Worked example: density, formation energy, net spin moment per atom and mean nearest-neighbour distance of crystals that contain nickel

The table below lists the density, formation energy, net spin moment per atom and mean nearest-neighbour distance of 13 crystals that contain nickel. All values were calculated with LDA in VASP.

```
crystal                    density (g/cm³)  formation energy (eV/atom)  net moment per atom (μB)  mean nearest-neighbour distance (Å)
Ni5Pd2 (C2/m)                         10.6                       0.059                      0.51                               2.4243
Fe3Ni5 (P2/m)                          9.3                       0.004                      1.25                               2.4270
MnFe2Ni8Pt (Pmmm)                     10.7                      -0.060                      1.13                               2.4370
Fe3NiAu4 (P2/m)                       15.2                       0.205                      1.05                               2.5702
MnFeNiPt (Pmmm)                       12.9                      -0.093                      0.00                               2.5383
RbNiF3 (cubic perovskite)              5.4                      -2.349                      0.00                               2.1414
CoNi4Pt2Ru (Pmmm)                     13.9                       0.018                      0.28                               2.5162
Fe3Co4Ni4Pt (Pmm2)                    10.8                      -0.040                      1.39                               2.4370
Fe2NiPt (Pmmm)                        12.9                      -0.075                      1.53                               2.4446
Mn3FeNi12 (P4/mmm)                     9.3                      -0.035                      1.04                               2.4379
TbNiSb (half-Heusler)                  9.4                      -0.925                      2.00                               2.6927
InNi3 (Pmmm)                           9.9                      -0.027                      0.00                               2.4531
Fe2CoNi2Pd3 (Pmmm)                    10.5                       0.001                      1.22                               2.5043
```

If the net spin moment per atom and the mean nearest-neighbour distance of the crystals are compared, no clear pattern is found. With LDA, the volume is usually underestimated slightly. As a result, the density is usually slightly too high.